This table collects the maximum zone-centre phonon frequency without LO shift, effective electron mass and density of 11 crystals of space group R-3m. The values come from PBEsol calculations carried out in VASP 6.6.1.

```
crystal     max. phonon at Γ, no LO shift (cm⁻¹)  electron mass (mₑ)  density (g/cm³)
BaPbCl6                                      269                 0.2             4.11
ZnGeN2                                       626                 0.4             7.25
Pb2TeS                                       170                 0.1             8.13
Sr2BN2Cl                                    1736                 0.4             3.41
BaHgSe2                                      255                 0.3             4.75
Li7AgO4                                      825                 1.0             2.44
Al3NO3                                       862                 0.4             3.71
Zn2Al3GaO8                                   734                 0.3             5.00
AlAuS2                                       472                 0.3             6.28
BaSnS2                                       231                 0.3             4.72
RbLaO2                                       411                 0.7             5.52
```

Where the maximum zone-centre phonon frequency without LO shift is higher, the effective electron mass is mostly larger too. The trend does not hold for Zn2Al3GaO8 against RbLaO2. Although Zn2Al3GaO8 has a higher maximum zone-centre phonon frequency without LO shift, 734 cm⁻¹ compared with 411 cm⁻¹, its effective electron mass of 0.3 mₑ is smaller than the 0.7 mₑ of RbLaO2. Crystals that contain nitrogen, 3 in number, show a mean maximum zone-centre phonon frequency without LO shift of 1075 cm⁻¹, while the others show 421 cm⁻¹.